**Calculated elastic constant C44, density and elastic constant C33 for crystals that contain boron**

This section reports calculated elastic constant C44, density and elastic constant C33 for 13 crystals that contain boron. All values come from PET-OMAD-S calculations carried out in UPET.

| crystal | C44 (GPa) | density (g/cm³) | C33 (GPa) |
|---|---|---|---|
| LuBSe3 (R-3c) | 23.8 | 5.9 | 61.2 |
| In4BSb4As (R-3m) | 31.9 | 7.2 | 72.9 |
| Al6GaBP8 (P-42m) | 60.3 | 2.7 | 134.2 |
| In3B4Sb4As3 (R3m) | 18.9 | 6.0 | 138.4 |
| Sc6InB2Sb (P4/mmm) | 57.9 | 4.5 | 189.0 |
| MgSnB2O6 (R-3) | 68.0 | 4.5 | 199.8 |
| GaBSbP (P3m1) | 46.9 | 5.1 | 232.4 |
| GaB3Sb2N2 (P3m1) | 5.5 | 5.9 | 353.6 |
| YRu3B2 (P6/mmm) | 110.7 | 8.9 | 381.1 |
| AlBPN (R3m) | 69.8 | 3.0 | 386.2 |
| WB (I4_1/amd) | 200.5 | 15.7 | 508.4 |
| AlB2PN2 (P3m1) | 130.7 | 3.2 | 513.2 |
| InB2N3 (P3m1) | 108.5 | 5.7 | 643.2 |

There is no evident trend linking the elastic constant C44 to the density across these entries.